Point defects in crystals that contain arsenic: calculated distance to the site's neighbours, change in volume per atom and density of states near the Fermi level

The following table gives calculated distance to the site's neighbours, change in volume per atom and density of states near the Fermi level for 13 point defects in crystals that contain arsenic. The calculations used PBEsol and were carried out in the unnamed code.

\begin{tabular}{lrrrrr}
\hline
crystal & crystal structure & defect & mean distance to neighbours (Å) & change in volume (\%) & DOS within 0.4 eV of the Fermi level (states/eV per atom) \\
\hline
RbCd4As3 & R-3m & Se-doped, cell of 32 atoms & 2.985 & 0.973 & 0.11 \\
Ga2AsN & R3m & S-doped, cell of 28 atoms & 2.356 & -0.338 & 0.12 \\
AlIn2Sb2As & P3m1 & 12.5\% Si & 2.616 & -1.503 & 0.15 \\
Ga3SbAsP & P3m1 & 25\% Te & 2.689 & 1.232 & 0.15 \\
CuAsS & Pnma & Sn-doped, cell of 48 atoms & 2.583 & 0.863 & 0.15 \\
In2AsN & P3m1 & C-doped, cell of 36 atoms & 2.233 & -0.239 & 0.17 \\
BaRu2As2 & I4/mmm & 10\% Si & 2.335 & -0.697 & 0.39 \\
Cu3AsSe4 & I-42m & N-doped, cell of 32 atoms & 1.904 & -4.210 & 0.41 \\
BaCu2As2 & I4/mmm & Pd-doped, cell of 25 atoms & 2.503 & 0.543 & 0.44 \\
ZrPd7As2 & I4/mmm & W-doped, cell of 50 atoms & 2.756 & -0.426 & 0.50 \\
Ga3AlAs4 & Pm-3m & Hg-doped, cell of 32 atoms & 2.770 & 1.420 & 0.50 \\
InAs & rock salt & Hg-doped, cell of 32 atoms & 2.842 & 0.017 & 0.53 \\
NbMo3As4 & Pm & Ge-doped, −1\% biaxial strain in the (001) plane, cell of 32 atoms & 2.683 & 0.144 & 0.57 \\
\hline
\end{tabular}

Of the crystals listed, Ge-doped NbMo3As4 has the highest density of states near the Fermi level (0.57 states/eV per atom) and Se-doped RbCd4As3 has the lowest density of states near the Fermi level (0.11 states/eV per atom). No clear trend links distance to the site's neighbours to density of states near the Fermi level in this set of crystals. Although the distance to the site's neighbours of S-doped Ga2AsN (2.356 Å) almost matches that of BaRu2As2 with 10% Si (2.335 Å), the density of states near the Fermi level does not: 0.12 states/eV per atom against 0.39 states/eV per atom.